## Germanium vacancies in crystals that contain nitrogen: maximum atomic spin moment and maximum gap near the Fermi level

The table lists the maximum atomic spin moment and maximum gap near the Fermi level of 10 germanium vacancies in crystals that contain nitrogen, calculated with PBEsol in Quantum ESPRESSO 7.5.

```
crystal    crystal structure                                                                defect  max. spin moment of an atom (μB)  max. gap near the Fermi level (eV)
SiGe3N4O2                 P1                            Ge vacancy (site 1 of 3), cell of 29 atoms                             0.579                               2.050
SiGeN2O                   Cm                                          Ge vacancy, cell of 29 atoms                             0.636                               2.700
Ge2N2O                Cmc2_1                                          Ge vacancy, cell of 29 atoms                             0.668                               1.844
Ge3Sn3N8                R-3m                            Ge vacancy (6-fold site), cell of 27 atoms                             0.381                               0.279
Ge3N4                   P31c                            Ge vacancy (site 2 of 2), cell of 27 atoms                             0.661                               1.398
Si3Ge3N8                  Pm                            Ge vacancy (site 2 of 3), cell of 27 atoms                             0.639                               2.340
MgGeN2                  P3m1  Ge vacancy, +2% biaxial strain in the (0001) plane, cell of 35 atoms                             0.965                               0.398
SiGe5N8                   Pm                            Ge vacancy (site 3 of 5), cell of 27 atoms                             0.778                               1.626
Ge2SiN4                I-42d                                          Ge vacancy, cell of 27 atoms                             0.435                               1.802
Si2GeN4                I-42d                                          Ge vacancy, cell of 27 atoms                             0.408                               2.372
```

Here the maximum atomic spin moment says little about the maximum gap near the Fermi level. The 6 crystals that contain silicon have a mean maximum gap near the Fermi level of 2.148 eV, the others one of 0.980 eV. Of all entries, the Ge vacancy in SiGeN2O has the largest maximum gap near the Fermi level (2.700 eV) and the Ge vacancy in Ge3Sn3N8 the smallest (0.279 eV).